Minimum direct gaps across a set of crystals of three elements

We calculated the minimum direct gaps of 16 crystals of three elements with LDA, running the calculations in FLEUR. The table gathers the results. The structures used here were relaxed beforehand with r2SCAN, another method. Note the difference in origin: the mean atomic mass follows from the formula, not from the calculations.

| crystal | structure | minimum direct gap (eV) | mean atomic mass (u) |
|---|---|---|---|
| MgZn3F8 | Immm | 4.09 | 31.04 |
| CaMg2Bi2 | P-3m1 | 0.44 | 101.33 |
| SrPH | R3m | 1.58 | 39.87 |
| Cs2HI | P4/mbm | 2.75 | 98.43 |
| Sn2OF5 | C2/m | 2.60 | 43.55 |
| Ba4Ta2O9 | P6_3/m | 3.96 | 70.35 |
| LiTaO3 | R-3c | 3.25 | 47.18 |
| AlIn3N4 | Cm | 0.39 | 53.43 |
| Ga2AsP | P-4m2 | 0.87 | 61.34 |
| CaZrO3 | cubic perovskite | 3.52 | 35.86 |
| B2PN | R3m | 1.53 | 16.65 |
| Zn5CdS6 | P3m1 | 1.38 | 52.64 |
| LaAlO3 | R-3c | 3.83 | 42.78 |
| LiNbO2 | P6_3/mmc | 1.63 | 32.96 |
| TiSiC2 | P-4m2 | 0.29 | 24.99 |
| TlAgSe | Pnma | 0.51 | 130.41 |

For minimum direct gap and mean atomic mass, this table shows no clear relation. Scanning the minimum direct gap column, you will find the largest value for MgZn3F8, at 4.09 eV, and the smallest for TiSiC2, at 0.29 eV.